**Calculated defect formation energy, outward shift of the neighbours, gap between filled and empty levels and maximum shift of a host atom for point defects in crystals that contain tellurium**

We calculated the defect formation energy, outward shift of the neighbours, gap between filled and empty levels and maximum shift of a host atom of 12 point defects in crystals that contain tellurium with rev-vdW-DF2, using VASP 6.6.1. The results are collected in the table.

```
crystal,crystal structure,defect,defect formation energy (eV),mean outward shift of neighbours (Å),gap between filled and empty levels (eV),max. shift of a host atom (Å)
Sb2TeSe2,R3m,"Sb vacancy (next to 6 Se), cell of 34 atoms",1.9,0.0,0.000,0.12
Bi4Te3S3,R3m,"S-on-Te antisite (site 2 of 3), cell of 30 atoms",-0.3,-0.1,0.355,0.07
W4Te7Se,Pm,"Se-on-Te antisite (site 4 of 7), cell of 24 atoms",-0.7,0.0,0.773,0.06
MoTeSe,P-6m2,"Se-on-Te antisite, cell of 24 atoms",-0.7,0.0,0.574,0.04
Bi2Sb2Te5Se,Pm,"Te-on-Sb antisite (next to 1 Se and 5 Te), cell of 30 atoms",0.9,0.0,0.000,0.11
MoTe2,P6_3/mmc,"Mo vacancy, +2% biaxial strain in the (0001) plane, cell of 23 atoms",2.3,0.0,0.074,0.06
GeBiSbTe4,R3m,"Sb-on-Bi antisite, cell of 28 atoms",0.2,0.0,0.248,0.10
GeBiSb3Te7,P3m1,"Ge-on-Te antisite (site 6 of 7), cell of 36 atoms",1.6,-0.2,0.000,0.20
WTeSe,P-6m2,"Te-on-Se antisite (site 1 of 2), cell of 36 atoms",0.7,0.1,0.544,0.10
Ge2TeS,R3m,"Te-on-Ge antisite (6-fold site), cell of 28 atoms",1.5,0.2,0.000,0.31
ScGe2SbTe5,P3m1,"Sc-on-Ge antisite (site 2 of 2), cell of 36 atoms",-1.9,0.0,0.000,0.29
WMoTe2Se2,P-6m2,"Mo-on-W antisite, −0.75% biaxial strain in the (0001) plane, cell of 24 atoms",-0.6,0.0,0.546,0.01
```

There was a general trend in the table for the maximum shift of a host atom to be smaller when the gap between filled and empty levels was larger. The trend did not hold for the Te-on-Se antisite in WTeSe and the Mo vacancy in MoTe2: the Te-on-Se antisite in WTeSe had the larger gap between filled and empty levels (0.544 eV, against 0.074 eV for the Mo vacancy in MoTe2), but its maximum shift of a host atom, 0.10 Å, was larger than that of the Mo vacancy in MoTe2, 0.06 Å. Another case that did not fit was the Se-on-Te antisite in W4Te7Se compared with the Mo-on-W antisite in WMoTe2Se2. With 0.773 eV, the Se-on-Te antisite in W4Te7Se had the larger gap between filled and empty levels of the two (the Mo-on-W antisite in WMoTe2Se2: 0.546 eV). Its maximum shift of a host atom, however, was larger, with 0.06 Å for the Se-on-Te antisite in W4Te7Se and 0.01 Å for the Mo-on-W antisite in WMoTe2Se2. We split the table into the 3 crystals that contain tungsten and the rest. Their mean gaps between filled and empty levels were 0.621 eV and 0.139 eV.